Mean nearest-neighbour distance and band gap of selected crystals of three elements

Using VASP at the HSE12s level, the mean nearest-neighbour distance and band gap were obtained for 18 crystals of three elements. They are listed below.

```
crystal     structure  mean nearest-neighbour distance (Å)  band gap (eV)
BaSrPb4          P2/m                               3.1872           0.00
ZrPdSn   half-Heusler                               2.7410           0.49
HfPdSn   half-Heusler                               2.7237           0.42
ZrIrAs   half-Heusler                               2.6330           1.22
HfIrAs   half-Heusler                               2.6164           0.42
Li2GaRh         F-43m                               2.5688           0.00
Ca3GeO          Pm-3m                               2.5558           0.49
Ca3SiO          Pm-3m                               2.5474           0.46
TiIrAs   half-Heusler                               2.5349           1.68
CuBiS2          I-42d                               2.4555           1.24
ScCuS2          I-42d                               2.3881           2.46
CuInS2          I-42d                               2.3855           1.60
ZnCdO2          P-6m2                               2.1280           1.50
PbZrO3            R3m                               2.0983           4.33
HfPbO3            R3m                               2.0946           4.28
PbTiO3            R3m                               1.9760           3.52
CsNO3             R3m                               1.6229           5.78
KNO3              R3m                               1.5538           5.64
```

Where the band gap is larger, the mean nearest-neighbour distance is mostly smaller. The tendency does not hold for ZrPdSn and Li2GaRh. Although ZrPdSn has the larger band gap of the two (0.49 eV, 0.00 eV), its mean nearest-neighbour distance of 2.7410 Å is larger than the 2.5688 Å of Li2GaRh. The mean band gap is 3.25 eV over the 8 crystals that contain oxygen and 0.95 eV over the remainder. Along TiIrAs 1.68 eV, ZrIrAs 1.22 eV, HfIrAs 0.42 eV, where one element moves down its group, the band gap falls throughout.